Crystals that contain potassium: density, mean nearest-neighbour distance and band gap

The following values of the density, mean nearest-neighbour distance and band gap refer to 9 crystals that contain potassium and were obtained from r2SCAN calculations performed with VASP.

```
crystal      structure  density (g/cm³)  mean nearest-neighbour distance (Å)  band gap (eV)
K2BrCl            R-3m            2.398                                 3.20            5.2
KBe2BO3F2         R-3c            2.450                                 1.59            7.0
K4Br2O          I4/mmm            2.521                                 2.78            1.4
KSn4P3O12          R3c            3.904                                 1.72            4.1
KAgO            I4/mmm            4.100                                 2.26            1.9
K2WBr6           Fm-3m            4.412                                 2.78            0.0
KSb2       cubic Laves            4.840                                 3.44            0.0
CsKAu2          P4/mmm            6.670                                 3.58            0.3
K2AuBi           F-43m            6.986                                 3.34            0.0
```

Among the crystals listed, K2AuBi has the highest density, at 6.986 g/cm³, and K2BrCl the lowest, at 2.398 g/cm³. Taken as a whole, the data suggest that a larger band gap is usually accompanied by a lower density. The tendency does not hold for CsKAu2 and K2WBr6. With a band gap of 0.3 eV, CsKAu2 exceeds K2WBr6 (0.0 eV) in this respect, but its density of 6.670 g/cm³ is higher than that of K2WBr6, which is 4.412 g/cm³. Of the crystals listed, 4 contain oxygen. Their density averages 3.244 g/cm³, while the remaining crystals average 5.061 g/cm³.